### Calculated values of density and volume per atom for crystals of space group P6_3/mmc that contain bismuth

The table collects the calculated density and volume per atom of 9 crystals of space group P6_3/mmc that contain bismuth, obtained with PBE as implemented in VASP 6.6.1. Unlike the other quantities, the mean atomic mass was not calculated but derived from the formula.

```
crystal  density (g/cm³)  mean atomic mass (u)  volume per atom (Å³)
AuBiO3              10.2                    91                  14.7
LiBiO                7.6                    77                  16.8
BiS3                 6.2                    76                  20.4
Bi2C                10.5                   143                  22.6
BiAsS                7.6                   105                  23.1
GaBiSe3              7.0                   103                  24.6
ZnBi3               10.0                   173                  28.7
GeBi3               10.0                   175                  29.1
BiTe                 6.6                   168                  42.5
```

Values of the volume per atom range from 14.7 Å³ for AuBiO3 to 42.5 Å³ for BiTe. A broad positive relation between mean atomic mass and volume per atom is seen: the crystals with a higher mean atomic mass mostly show a larger volume per atom. An exception to this tendency is provided by AuBiO3 and BiS3: AuBiO3 has the higher mean atomic mass of the two (91 u against 76 u), yet its volume per atom (14.7 Å³) is smaller than that of BiS3 (20.4 Å³). With PBE, volumes are in general slightly overestimated, so that the densities come out slightly too low.